## Computed formation energy and c-axis Drude plasma energy in a set of crystals of three elements

For 18 crystals of three elements, the formation energy and c-axis Drude plasma energy were calculated with PBE, using GPAW 26.7.0. The results are given in the following table.

| crystal | formation energy (eV/atom) | c-axis Drude plasma energy (eV) |
|---|---|---|
| Al2NiCu (P-6m2) | -0.311 | 7.10 |
| TiTaGe2 (P4/mmm) | -0.162 | 5.27 |
| TaMoC2 (P-3m1) | -0.108 | 4.70 |
| HfTaC2 (P-3m1) | -0.398 | 4.86 |
| TiTaAl2 (P4/mmm) | -0.314 | 5.13 |
| TiAl2W (P4/mmm) | -0.140 | 5.29 |
| TaNbC2 (P4/mmm) | -0.650 | 7.72 |
| AlPtIr (P3m1) | -0.534 | 3.05 |
| TaMoN (R3m) | -0.475 | 4.71 |
| AlNiPt (P3m1) | -0.426 | 4.42 |
| TaWC (P3m1) | -0.375 | 6.04 |
| TaWN (P3m1) | -0.322 | 7.75 |
| TaWGe (P3m1) | 0.291 | 4.39 |
| TiCrC (R3m) | -0.374 | 3.33 |
| HfTaC2 (R-3m) | -0.861 | 6.43 |
| Al3RhIr2 (P-3m1) | -0.955 | 4.55 |
| TiAl2Ag (P-6m2) | -0.221 | 2.12 |
| TiWC (R3m) | -0.404 | 3.23 |

- Within this set, the c-axis Drude plasma energy gives no clear indication of the formation energy.
- The highest c-axis Drude plasma energy in the table is that of TaWN, at 7.75 eV, and the lowest is that of TiAl2Ag, at 2.12 eV.
- The 10 crystals that contain tantalum have a mean c-axis Drude plasma energy of 5.70 eV. The others have a mean of 4.14 eV.